# Calculated density of states near the Fermi level and formation energy for crystals that contain cadmium

Logged here are 14 crystals that contain cadmium with their density of states near the Fermi level and formation energy, computed at the PBEsol level using GPAW 26.7.0. It should be kept in mind that calculations of this sort leave open whether all these crystals can be made, and that some are only hypothetical.

```
crystal	structure	DOS within 0.2 eV of the Fermi level (states/eV per atom)	formation energy (eV/atom)
CdGeN2	P3m1	0.123	0.23
ZnCd	WC type	0.265	0.10
Cd3Ni	Cu3Au type	0.419	0.06
AlCd3Ni3As	Pmm2	0.376	-0.02
AlCd2Ni	Pm	0.418	-0.08
AlCd3Au3As	Pmm2	0.290	-0.11
CdAu3Sn	P3m1	0.287	-0.15
Li5Cd2	R-3m	0.434	-0.18
Cd2AsI	R-3m	0.234	-0.24
CdSn4Te5	I4	0.106	-0.27
Cd2TeSe	P4/mmm	0.370	-0.33
Cd2TeSe	P4/nmm	0.323	-0.34
Li4CdAu2Sn	R3m	0.243	-0.50
Cd2SeS	P4/mmm	0.191	-0.50
```

Sorting by density of states near the Fermi level does not bring the formation energy into any recognisable order here. Of the crystals listed, Li5Cd2 has the highest density of states near the Fermi level, at 0.434 states/eV per atom, whilst CdSn4Te5 has the lowest, at 0.106 states/eV per atom. Although the density of states near the Fermi level of AlCd3Ni3As (0.376 states/eV per atom) is close to that of Cd2TeSe (P4/mmm) (0.370 states/eV per atom), the formation energy is quite different, -0.02 eV/atom for AlCd3Ni3As and -0.33 eV/atom for Cd2TeSe (P4/mmm). Splitting the table, the 3 crystals that contain nickel average 0.404 states/eV per atom in density of states near the Fermi level, and the rest average 0.261 states/eV per atom.